### Crystals of space group P6/mmm compared by volume per atom and density

Here we compare 10 crystals of space group P6/mmm by their volume per atom and density. All values come from calculations with PBE in VASP 6.6.1.

| crystal | volume per atom (Å³) | density (g/cm³) |
|---|---|---|
| Ca5O | 41.62 | 1.44 |
| NaB4 | 15.20 | 1.45 |
| Na2Al2O | 22.67 | 1.70 |
| Be3S5 | 20.56 | 1.89 |
| MgSi3N | 16.74 | 2.43 |
| Sc2GaSbAs2 | 39.22 | 3.04 |
| ZrSi6 | 17.29 | 3.56 |
| Sr3Ta2O | 46.54 | 3.81 |
| ZnSnN2 | 19.23 | 4.58 |
| SrAl2Te3 | 30.87 | 4.70 |

The smallest volume per atom belongs to NaB4 (15.20 Å³), the largest volume per atom to Sr3Ta2O (46.54 Å³). In this table, the density and the volume per atom show no clear relation. Density equals the mean atomic mass divided by the volume per atom. With the mass in u and the volume in Å³, multiplying by 1.6605 gives the density in g/cm³. If we average over the 3 crystals that contain oxygen, we obtain a volume per atom of 36.94 Å³. The remaining crystals give 22.73 Å³. A similar density, 1.44 g/cm³ for Ca5O and 1.45 g/cm³ for NaB4, does not bring a similar volume per atom. The values are 41.62 Å³ and 15.20 Å³. Measured volumes are usually slightly smaller than those from PBE, so its densities are usually slightly too low.